In the table below are the minimum direct gap, effective hole mass and mean nearest-neighbour distance of 12 crystals of space group P-6m2. These values were not taken from elsewhere but calculated by us with PBE+D3(BJ) in Quantum ESPRESSO. Unlike the other columns, the mean atomic mass was not calculated but taken from the formula of each crystal.

| crystal | minimum direct gap (eV) | mean atomic mass (u) | hole mass (mₑ) | mean nearest-neighbour distance (Å) |
|---|---|---|---|---|
| Al2SeS | 2.346 | 41 | 0.5 | 2.3824 |
| Al2GaBN4 | 1.869 | 24 | 0.5 | 1.7584 |
| AlGa5N6 | 1.720 | 38 | 1.7 | 1.8514 |
| Al6PN5 | 1.462 | 22 | 1.6 | 1.9041 |
| Li2Be2SbAs | 1.350 | 38 | 0.3 | 2.4572 |
| Na2Be2SbAs | 1.157 | 43 | 0.3 | 2.5685 |
| K2Be2SbAs | 0.742 | 49 | 0.3 | 2.6946 |
| AlB7P8 | 0.679 | 22 | 0.5 | 1.8819 |
| Al2PN | 0.639 | 25 | 1.2 | 2.1087 |
| AlB7As8 | 0.526 | 44 | 0.4 | 1.9843 |
| B6PN5 | 0.495 | 14 | 0.1 | 1.5308 |
| B2PN | 0.445 | 17 | 0.1 | 1.6807 |

In most cases, the crystals whose mean nearest-neighbour distance is larger are also those whose mean atomic mass is higher. The comparison between Li2Be2SbAs and AlB7As8 runs the other way. Although the mean nearest-neighbour distance of Li2Be2SbAs is larger, at 2.4572 Å against 1.9843 Å, its mean atomic mass is lower, at 38 u against 44 u. Although the mean nearest-neighbour distance of AlGa5N6 (1.8514 Å) is very close to that of AlB7P8 (1.8819 Å), the two differ clearly in mean atomic mass, with 38 u against 22 u. The values Li2Be2SbAs 2.4572 Å, Na2Be2SbAs 2.5685 Å, K2Be2SbAs 2.6946 Å show the mean nearest-neighbour distance rising with every step down the group of the one element that changes. The mean nearest-neighbour distance ranges from 1.5308 Å for B6PN5 up to 2.6946 Å for K2Be2SbAs.